Degree of spin polarisation near the Fermi level and elastic constant C44 in crystals that contain manganese

Below are 12 crystals that contain manganese. For each, the table gives degree of spin polarisation near the Fermi level and elastic constant C44, calculated with PBEsol in the unnamed code.

\begin{tabular}{lrr}
\hline
crystal & degree of spin polarisation (\%) & C44 (GPa) \\
\hline
MnCo3 (Cu3Au type) & 34 & 225.8 \\
MnAlFeCo (F-43m) & 96 & 169.1 \\
Ba2VMnO6 (P4/mmm) & 20 & 131.2 \\
MnCoRhGe (F-43m) & 89 & 110.2 \\
MnCo2 (cubic Laves) & 55 & 96.1 \\
MnPd (CsCl type) & 43 & 93.0 \\
Mn6AlNiC2 (P4/mmm) & 2 & 82.8 \\
LuMnRh2 (Heusler) & 46 & 60.7 \\
Mn3Si (P6\_3/mmc) & 44 & 52.3 \\
HfVMn2 (Heusler) & 19 & 50.0 \\
MnNiSn (P6\_3/mmc) & 35 & 40.1 \\
K2MnCoF6 (P4/mmm) & 72 & 26.1 \\
\hline
\end{tabular}

Compare the two ends. MnAlFeCo shows the highest degree of spin polarisation near the Fermi level, 96 %. Mn6AlNiC2 shows the lowest degree of spin polarisation near the Fermi level, 2 %. No clear link between elastic constant C44 and degree of spin polarisation near the Fermi level appears here. Calculations of this kind do not show whether all of these crystals can be made. Some exist only on paper.